### Overview of the calculated effective hole mass, volume per atom and minimum direct gap of crystals that contain nitrogen

The table collects the calculated effective hole mass, volume per atom and minimum direct gap of 6 crystals that contain nitrogen, obtained with GFN1-xTB as implemented in tblite.

| crystal | structure | hole mass (mₑ) | volume per atom (Å³) | minimum direct gap (eV) |
|---|---|---|---|---|
| B6As5N | P31m | 0.33 | 11.68 | 2.06 |
| AlB5N6 | R3 | 1.04 | 6.76 | 5.25 |
| GaB7P4N4 | Pmm2 | 1.81 | 12.81 | 0.53 |
| TiSi2N4 | R3m | 1.14 | 8.93 | 0.53 |
| BN | wurtzite | 0.97 | 5.91 | 9.66 |
| HfSi4GeN8 | R3m | 1.05 | 9.66 | 1.84 |

Crystals with a larger minimum direct gap tend to have a smaller volume per atom. One deviation is seen for B6As5N compared with TiSi2N4: the minimum direct gap is larger for B6As5N (2.06 eV) than for TiSi2N4 (0.53 eV), whereas the volume per atom of B6As5N (11.68 Å³) is larger than that of TiSi2N4 (8.93 Å³). The volume per atom is largest for GaB7P4N4 (12.81 Å³) and smallest for BN (5.91 Å³).